### Worked example: static permittivity, electronic permittivity and density for crystals that contain tellurium

The table lists 6 crystals that contain tellurium together with their static permittivity, electronic permittivity and density. All values were calculated with PBEsol in Quantum ESPRESSO 7.5.

```
crystal,static relative permittivity,electronic relative permittivity,density (g/cm³)
Mg2TeSe (Cm),8,5.3,3.582
KNaTe (Pnma),9,4.5,3.179
Na5Li3Te4 (P-43m),9,4.6,3.133
Li2AlGaTe4 (I-4),9,7.0,4.384
ZnBeTe2 (P-4m2),10,8.3,5.491
BaSrTe2 (P4/mmm),13,6.3,5.083
```

Next we compare the density with the electronic permittivity. Crystals with a higher density mostly have a higher electronic permittivity as well. An exception to the trend: KNaTe has a higher density than Na5Li3Te4 (3.179 g/cm³ against 3.133 g/cm³), but a lower electronic permittivity (4.5 against 4.6). The density ranges from 3.133 g/cm³ for Na5Li3Te4 to 5.491 g/cm³ for ZnBeTe2. So ZnBeTe2 has the highest value, and Na5Li3Te4 has the lowest.